**Crystals of space group I-4m2 that contain oxygen and their calculated mean nearest-neighbour distance and band gap**

The table below collects the mean nearest-neighbour distance and band gap of 6 crystals of space group I-4m2 that contain oxygen, all of which were calculated at the SCAN level with VASP 6.6.1.

| crystal | mean nearest-neighbour distance (Å) | band gap (eV) |
|---|---|---|
| Mg4CdO5 | 1.99 | 2.309 |
| ZrTiO4 | 1.98 | 2.594 |
| ZrGeO4 | 1.93 | 3.492 |
| ZrHfGe2O8 | 1.82 | 4.763 |
| ZrHfSi2O8 | 1.70 | 5.354 |
| ZrHfSiGeO8 | 1.76 | 5.437 |

On the whole, the mean nearest-neighbour distance and the band gap move in opposite directions: where the mean nearest-neighbour distance is larger, the band gap is usually smaller. One pair that goes against it is ZrHfSiGeO8 and ZrHfSi2O8. Although ZrHfSiGeO8 has the larger mean nearest-neighbour distance, 1.76 Å compared with 1.70 Å, its band gap of 5.437 eV is larger than the 5.354 eV of ZrHfSi2O8. The largest mean nearest-neighbour distance in the set belongs to Mg4CdO5 (1.99 Å), and the smallest to ZrHfSi2O8 (1.70 Å).